The work function and density of states near the Fermi level of films that contain nitrogen from calculation

Calculations with PBE in CP2K 2026.2 gave the work function and density of states near the Fermi level for 6 films that contain nitrogen, which are tabulated below. Prior to these calculations, the structures were relaxed with PBEsol.

| crystal | crystal structure | film | work function (eV) | DOS within 0.2 eV of the Fermi level (states/eV per atom) |
|---|---|---|---|---|
| Ga2CuSiN4(11-20) | P-6m2 | 8.0 Å | 5.1 | 0.21 |
| VWCN(11-20) | R3m | 6.0 Å | 4.4 | 0.51 |
| NbW2CN2(100) | C2 | 9.1 Å | 3.6 | 0.37 |
| NbN(10-10) | NiAs type | 10.2 Å | 3.5 | 0.48 |
| Zr4CN(010) | Cmmm | 15.3 Å | 3.1 | 0.68 |
| BaN2(010) | C2/c | 8.7 Å | 1.7 | 0.51 |

The data showed a general tendency for the density of states near the Fermi level to be lower where the work function was larger. Against this tendency, the work function of VWCN(11-20) (4.4 eV) exceeded that of NbN(10-10) (3.5 eV), while the density of states near the Fermi level of VWCN(11-20), at 0.51 states/eV per atom, was higher than that of NbN(10-10), at 0.48 states/eV per atom. Of the crystals listed, Ga2CuSiN4(11-20) had the largest work function (5.1 eV) and BaN2(010) the smallest (1.7 eV).